Table of effective hole mass and shear modulus for crystals of space group R3m

The following table gives effective hole mass and shear modulus for 13 crystals of space group R3m, as calculated by VASP 6.6.1 at the PBEsol level.

| crystal | hole mass (mₑ) | shear modulus (GPa) |
|---|---|---|
| MnCdTeSe | 0.131 | 13.33 |
| Al3In2As5 | 0.133 | 33.36 |
| CsGeCl3 | 0.145 | 10.34 |
| ZnHgS2 | 0.146 | 22.39 |
| AlCdSbSe | 0.151 | 22.07 |
| Si7Ge | 0.200 | 60.69 |
| ZnCd3Te3S | 0.204 | 16.41 |
| Al4InAs3P2 | 0.253 | 38.39 |
| Y2ScInN4 | 0.423 | 109.20 |
| RbK2Au3Sb2 | 0.430 | 8.75 |
| Li2Ag2BrCl3 | 0.940 | 11.03 |
| Rb2K2ZnP2 | 2.130 | 7.95 |
| YGaN2 | 2.208 | 23.07 |

Shear modulus ranges from 7.95 GPa for Rb2K2ZnP2 to 109.20 GPa for Y2ScInN4. There is no evident relation between shear modulus and effective hole mass among these crystals. The 3 crystals that contain indium have a mean shear modulus of 60.32 GPa. For the others, the mean is 19.60 GPa.